Listed in this table are 14 point defects in crystals that contain tungsten, together with their density of states near the Fermi level and maximum shift of a host atom. All values were calculated with PBEsol using Quantum ESPRESSO.

| crystal | crystal structure | defect | DOS within 0.4 eV of the Fermi level (states/eV per atom) | max. shift of a host atom (Å) |
|---|---|---|---|---|
| W3Si4Ge2 | Fmm2 | W vacancy (next to 2 Ge and 8 Si), cell of 26 atoms | 0.187 | 0.1 |
| TaWN2 | Pmm2 | W vacancy, cell of 31 atoms | 0.233 | 0.1 |
| TaCoW2 | F-43m | Ta vacancy, cell of 31 atoms | 0.860 | 0.1 |
| WN | WC type | N vacancy, cell of 35 atoms | 0.459 | 0.1 |
| WMoSi4 | C2/m | Mo vacancy, cell of 35 atoms | 0.135 | 0.1 |
| NbAlWC | P6_3mc | Al-on-W antisite, cell of 32 atoms | 0.420 | 0.0 |
| TiTaWN3 | P3m1 | N vacancy (next to 3 Ta and 3 W), cell of 23 atoms | 0.473 | 0.0 |
| TaWMoP3 | Amm2 | W-on-Ta antisite, cell of 30 atoms | 0.408 | 0.0 |
| W | bcc | H interstitial, cell of 33 atoms | 0.474 | 0.1 |
| WMo7N8 | Cm | Mo vacancy (site 5 of 5), cell of 31 atoms | 0.420 | 0.1 |
| Ti3WC4 | R-3m | C vacancy (next to 3 Ti and 3 W), cell of 31 atoms | 0.272 | 0.1 |
| W2MoSi4Ge2 | Fmm2 | Ge-on-Si antisite (next to 4 Ge, 1 Mo, 1 Si and 4 W), cell of 27 atoms | 0.170 | 0.0 |
| Hf9W4S | P6_3/mmc | Hf-on-W antisite (next to 6 Hf and 6 W), cell of 28 atoms | 0.835 | 0.0 |
| WB2 | P6_3/mmc | B interstitial, cell of 49 atoms | 0.274 | 0.1 |

- At the upper end of the range in density of states near the Fermi level stands the Ta vacancy in TaCoW2, with 0.860 states/eV per atom. At the lower end stands the Mo vacancy in WMoSi4, with 0.135 states/eV per atom.
- The values of the density of states near the Fermi level and those of the maximum shift of a host atom vary independently of one another, as far as this table shows.
- With respect to density of states near the Fermi level, the N vacancy in TiTaWN3 and the H interstitial in W are almost alike, at 0.473 states/eV per atom and 0.474 states/eV per atom. With respect to maximum shift of a host atom, they are not: 0.0 Å against 0.1 Å.
- Averaged over the 3 crystals that contain silicon, the density of states near the Fermi level amounts to 0.164 states/eV per atom. For the others, the average is 0.466 states/eV per atom.